Maximum atomic spin moment and maximum gap near the Fermi level of point defects in crystals that contain lead

Calculated maximum atomic spin moment and maximum gap near the Fermi level are given for 7 point defects in crystals that contain lead. The calculations were done with PBE in GPAW 26.7.0. The crystal structures were relaxed beforehand with PBEsol. This is a different method.

```
crystal    crystal structure                             defect  max. spin moment of an atom (μB)  max. gap near the Fermi level (eV)
MgPbO3                   R3c                             25% Ag                              0.45                                0.78
Si4PbC5                  I-4       Si vacancy, cell of 29 atoms                              0.22                                0.80
TiPbBi2O6                 R3  Li interstitial, cell of 31 atoms                              0.12                                0.83
Cs2PbO3                 Cmcm                            16.7% N                              0.31                                1.07
RbPb2I5               I4/mcm                             10% Se                              0.32                                1.72
WMoPb2O8                 I-4   H interstitial, cell of 25 atoms                              0.74                                1.84
PbF2                fluorite          O-doped, cell of 24 atoms                              0.29                                3.59
```

Between maximum atomic spin moment and maximum gap near the Fermi level, no clear connection appears in this table. The maximum gap near the Fermi level ranges from 0.78 eV for MgPbO3 with 25% Ag to 3.59 eV for O-doped PbF2.